## Crystals that contain vanadium and their calculated band gap on the k-point mesh and maximum atomic spin moment

I used VASP with r2SCAN to calculate the band gap on the k-point mesh and maximum atomic spin moment of 10 crystals that contain vanadium, and the table lists the results. The geometry of each crystal comes from a prior relaxation with PBE+U. Gaps under 0.1 eV are given as zero. The mean atomic mass is fixed by the formula of each crystal and is therefore not a calculated result.

\begin{tabular}{lrrrr}
\hline
crystal & structure & gap on the k-point mesh (eV) & mean atomic mass (u) & max. spin moment of an atom (μB) \\
\hline
RbSrVO3 & Cmce & 1.3 & 45.3 & 1.7 \\
VAgF6 & P4\_2nm & 1.2 & 34.1 & 0.0 \\
VTlF4 & C2/c & 0.9 & 55.2 & 1.9 \\
Cs2VCuF6 & R-3m & 0.5 & 49.4 & 1.9 \\
V2MnCdO6 & Pc & 0.3 & 36.5 & 4.5 \\
Ba3VFeO7 & I4mm & 0.0 & 52.6 & 3.9 \\
KVRe2O8 & P-3m1 & 0.0 & 49.2 & 2.3 \\
Ba3V2FeO9 & P6\_3/mmc & 0.0 & 47.6 & 3.8 \\
V2FeCu3O6 & C2/m & 0.0 & 37.0 & 4.1 \\
V2MnNiO6 & P-1 & 0.0 & 31.2 & 4.4 \\
\hline
\end{tabular}

As a tendency, the maximum atomic spin moment and the band gap on the k-point mesh run in opposite directions: the crystals whose maximum atomic spin moment is larger mostly have a band gap on the k-point mesh that is smaller. V2MnCdO6 does not fit this tendency: its maximum atomic spin moment is larger than that of Ba3VFeO7 (4.5 μB against 3.9 μB), yet its band gap on the k-point mesh is larger (0.3 eV against 0.0 eV).